Crystals of space group Pm-3m that contain oxygen: calculated lattice parameter a and band gap

The values below are lattice parameter a and band gap of 12 crystals of space group Pm-3m that contain oxygen, computed with r2SCAN as implemented in VASP 6.6.1. The mean atomic mass is not a calculated result but follows from the formula.

```
crystal   a (Å)  mean atomic mass (u)  band gap (eV)
Ba3PbO   5.5271                 127.0          0.000
Rb3AuO   5.5159                  93.9          0.290
Ba3SiO   5.4024                  91.2          0.000
Ca3PbO   4.8532                  68.7          0.198
Ca3SnO   4.8287                  51.0          0.153
Ca3GeO   4.7162                  41.8          0.241
Ca3SiO   4.7071                  32.9          0.190
ZnCd3O4  4.6381                  58.3          0.000
Cd3SiO   4.5583                  76.3          0.000
Na3ClO   4.4575                  24.1          2.724
Mg3CdO4  4.3914                  31.2          1.829
Zn3SnO   4.2796                  66.2          0.000
```

As a tendency, the lattice parameter a grows with the mean atomic mass across these crystals. The tendency does not hold for Cd3SiO and Ca3SnO. With 76.3 u against 51.0 u, Cd3SiO leads in mean atomic mass, while its lattice parameter a of 4.5583 Å is smaller than the 4.8287 Å of Ca3SnO. Another counterexample is found in Zn3SnO and Ca3SiO. With 66.2 u, Zn3SnO has a higher mean atomic mass than Ca3SiO with 32.9 u, while its lattice parameter a (4.2796 Å) is smaller than that of Ca3SiO (4.7071 Å). For the 3 crystals that contain cadmium, the mean lattice parameter a comes to 4.5293 Å. The remaining crystals average 4.9209 Å.